The following table reports calculated lattice parameter a and density for 12 crystals of space group Pm that contain iodine, obtained with PET-OMat-S+D3(BJ) in UPET 0.3.1.

```
crystal       a (Å)  density (g/cm³)
Bi2SbAsS4I4    8.44            5.983
Mg2PbIBr5      6.93            4.757
Sb4SeS3I4      8.49            5.513
K2Ag4IBrCl4    6.59            4.151
CsSrI2Cl       6.45            3.683
Sb4Se3SI4      8.59            5.774
Zr2I3Br3       6.81            4.965
Mg4Pb2I11Br    7.27            5.201
Mg2PbI3Br3     7.03            4.957
Cs2Ag4IBrCl4   7.84            4.702
Be4IBr6Cl      5.58            3.483
Sb4S4I3Br      8.38            5.274
```

Of all entries, the lattice parameter a is largest for Sb4Se3SI4, at 8.59 Å, and smallest for Be4IBr6Cl, at 5.58 Å. The lattice parameter a and the density are positively correlated: where the lattice parameter a is larger, the density is usually higher too. Comparing Cs2Ag4IBrCl4 and Zr2I3Br3 shows a deviation from this behaviour, since Cs2Ag4IBrCl4 combines a larger lattice parameter a (7.84 Å against 6.81 Å) with a density that is lower (4.702 g/cm³ against 4.965 g/cm³). The mean lattice parameter a is 8.47 Å among the 4 crystals that contain sulfur and 6.81 Å among the remaining ones.